**A table of crystals of space group P4/mmm that contain sulfur with their density and volume per atom**

For 9 crystals of space group P4/mmm that contain sulfur, the table gives the density and volume per atom. These are calculated values, obtained with MACE-MPA-0 in MACE. Note the difference in origin: the mean atomic mass follows from the formula, while the other values were calculated.

\begin{tabular}{lrrr}
\hline
crystal & density (g/cm³) & volume per atom (Å³) & mean atomic mass (u) \\
\hline
Pb4Te2SeS & 7.655 & 32.4 & 149.4 \\
MgPbSeS & 5.730 & 24.8 & 85.6 \\
NbSnPb2S6 & 5.614 & 24.2 & 81.8 \\
ZnPbSeS & 6.684 & 23.8 & 95.9 \\
CaYPS & 3.457 & 23.1 & 48.0 \\
KGdIr2S6 & 6.265 & 20.5 & 77.3 \\
Y8Te3SO8 & 5.557 & 18.7 & 62.7 \\
Cd2SO & 6.663 & 17.0 & 68.2 \\
BaSiSO2 & 5.058 & 15.1 & 45.9 \\
\hline
\end{tabular}

- On the whole, the volume per atom is larger where the mean atomic mass is higher, although this is a tendency and not a strict rule.
- Cd2SO and CaYPS go against this. Although Cd2SO has the higher mean atomic mass of the two (68.2 u and 48.0 u), its volume per atom of 17.0 Å³ is smaller than the 23.1 Å³ of CaYPS.
- Averaged over the 3 crystals that contain oxygen, the volume per atom is 16.9 Å³, compared with 24.8 Å³ for the remaining crystals.